### Computed values: densities of states near the Fermi level of crystals that contain molybdenum

Below you will find 10 crystals that contain molybdenum. Their densities of states near the Fermi level were calculated with r2SCAN, and the unnamed code was the program used. For the geometry, the structures were taken as relaxed earlier with PBEsol. Unlike the other columns, the mean atomic mass comes from the formula alone, not from the calculations.

```
crystal    structure  DOS within 0.2 eV of the Fermi level (states/eV per atom)  mean atomic mass (u)
IrMo3          Pm-3n                                                      1.100                 120.0
NiRu6Mo3        P3m1                                                      1.013                  95.3
Ta2WMoN4          Cm                                                      0.653                  87.2
WMoN           I-4m2                                                      0.603                  97.9
VMoN2          P-6m2                                                      0.520                  43.7
WMo2            Cmcm                                                      0.498                 125.2
WMo             Pmm2                                                      0.484                 139.9
ZrHfWMo3         R3m                                                      0.471                 123.6
Mo3P2C           R32                                                      0.433                  60.3
CrMoTe2C2       P2/m                                                      0.397                  71.2
```

Comparing density of states near the Fermi level and mean atomic mass in this table, no clear relation between the two appears. Looking down the column, IrMo3 has the highest density of states near the Fermi level in the table (1.100 states/eV per atom), while CrMoTe2C2 has the lowest (0.397 states/eV per atom).